# Computed mean nearest-neighbour distance and surface energy of films that contain aluminium

The values in the table were obtained from PET-OMat-S calculations in UPET and cover the mean nearest-neighbour distance and surface energy of 13 films that contain aluminium.

```
crystal,crystal structure,film,mean nearest-neighbour distance (Å),surface energy (J/m²)
Al5GaN6(10-10),P31m,14.1 Å,1.87,2.2
AlB2(11-20),P6/mmm,9.0 Å,1.92,2.0
Sc4AlInN6(010),C2/m,9.4 Å,2.07,2.3
AlCo(001),P2_13,6.8 Å,2.33,2.0
AlCoAg(100),I4mm,5.8 Å,2.46,1.5
Al2CoPtRu2(110),P4mm,6.2 Å,2.49,1.9
AlGaCu(110),half-Heusler,12.2 Å,2.50,1.1
Al3GaSb3As(11-20),R3m,10.8 Å,2.60,0.5
Al2Ga3Sb5(11-20),R3m,8.8 Å,2.68,0.5
YAlSi(110),Cmcm,7.5 Å,2.70,1.3
InAlSb2(11-20),P3m1,6.7 Å,2.73,0.4
SrAl4(100),I4/mmm,8.8 Å,2.81,0.8
Al2Ga(001),I4/mmm,17.6 Å,2.87,0.8
```

In this set, the surface energy was highest for Sc4AlInN6(010), with 2.3 J/m², and lowest for InAlSb2(11-20), with 0.4 J/m². The mean nearest-neighbour distance and the surface energy mostly ran in opposite directions: crystals with a larger mean nearest-neighbour distance generally showed a lower surface energy. Against this tendency, YAlSi(110) had a larger mean nearest-neighbour distance than Al3GaSb3As(11-20) (2.70 Å against 2.60 Å) but a surface energy that was higher (1.3 J/m² against 0.5 J/m²). Another exception was found for SrAl4(100) and Al2Ga3Sb5(11-20). Although the mean nearest-neighbour distance of SrAl4(100) was larger (2.81 Å, compared with 2.68 Å for Al2Ga3Sb5(11-20)), its surface energy of 0.8 J/m² was higher than the 0.5 J/m² of Al2Ga3Sb5(11-20). Although their mean nearest-neighbour distance was almost equal, at 2.49 Å for Al2CoPtRu2(110) and 2.50 Å for AlGaCu(110), the surface energy differed clearly, with 1.9 J/m² for Al2CoPtRu2(110) and 1.1 J/m² for AlGaCu(110).